# Crystals that contain lutetium: calculated mean nearest-neighbour distance and density of states near the Fermi level

Using LAK within VASP, we calculated the mean nearest-neighbour distance and density of states near the Fermi level of 6 crystals that contain lutetium. The results are collected in the table. The mean atomic mass is fixed by the chemical formula and therefore does not depend on the calculations.

```
crystal    structure  mean nearest-neighbour distance (Å)  mean atomic mass (u)  DOS within 0.2 eV of the Fermi level (states/eV per atom)
LuFe2Si2      I4/mmm                                2.412                 68.57                                                       0.81
LuRu2Si2      I4/mmm                                2.529                 86.66                                                       0.47
LuGa3     Cu3Au type                                2.983                 96.03                                                       0.36
Lu3MgO         Pm-3m                                2.559                113.04                                                       0.51
LuHf         WC type                                3.301                176.73                                                       1.10
LuAu       CsCl type                                3.069                185.97                                                       0.46
```

The largest mean nearest-neighbour distance in the table, 3.301 Å, belongs to LuHf, and the smallest, 2.412 Å, to LuFe2Si2. A higher mean atomic mass is, for the most part, accompanied by a larger mean nearest-neighbour distance. This tendency is not without exceptions. Although Lu3MgO has the higher mean atomic mass (113.04 u against 96.03 u for LuGa3), its mean nearest-neighbour distance of 2.559 Å is smaller than that of LuGa3, 2.983 Å.